## Net spin moment per atom, formation energy, density and volume per atom of crystals of space group Pmm2 that contain oxygen

The table lists the net spin moment per atom, formation energy, density and volume per atom of 11 crystals of space group Pmm2 that contain oxygen, as calculated with rev-vdW-DF2 in VASP. It cannot be concluded from calculations of this kind that all of these crystals can be made. Some exist only on paper.

| crystal | net moment per atom (μB) | formation energy (eV/atom) | density (g/cm³) | volume per atom (Å³) |
|---|---|---|---|---|
| TiNiBr2O2 | 0.3 | -1.74 | 4.7 | 17.69 |
| Cr4S3I4O | 1.0 | -0.81 | 4.7 | 24.14 |
| FeSbSO2 | 0.6 | -0.71 | 5.3 | 15.04 |
| TiAlSb2O6 | 0.1 | -2.21 | 5.6 | 12.37 |
| MnSnBr2O2 | 0.0 | -1.29 | 5.0 | 20.14 |
| AlCoBi2O6 | 0.4 | -1.71 | 7.8 | 12.74 |
| NiSnCl2O2 | 0.3 | -1.14 | 4.5 | 17.24 |
| MnBiSO2 | 0.0 | -0.99 | 7.5 | 14.43 |
| AlCoSb2O6 | 0.4 | -1.69 | 5.8 | 12.28 |
| ZrMnBr2O2 | 0.0 | -2.17 | 4.5 | 20.59 |
| Cr4S3Br4O | 1.0 | -0.97 | 4.2 | 21.15 |

Crystals with a larger volume per atom tend to have a lower density. Against this trend, the density of Cr4S3I4O (4.7 g/cm³) is higher than that of NiSnCl2O2 (4.5 g/cm³), even though the volume per atom of Cr4S3I4O (24.14 Å³) is larger than that of NiSnCl2O2 (17.24 Å³). That Cr4S3I4O is denser than NiSnCl2O2 in spite of its larger volume per atom is due to the mass of its atoms. Their mean is 69 u, compared with 47 u for NiSnCl2O2, and since density is the mean atomic mass divided by the volume per atom, this is sufficient to make Cr4S3I4O the denser crystal.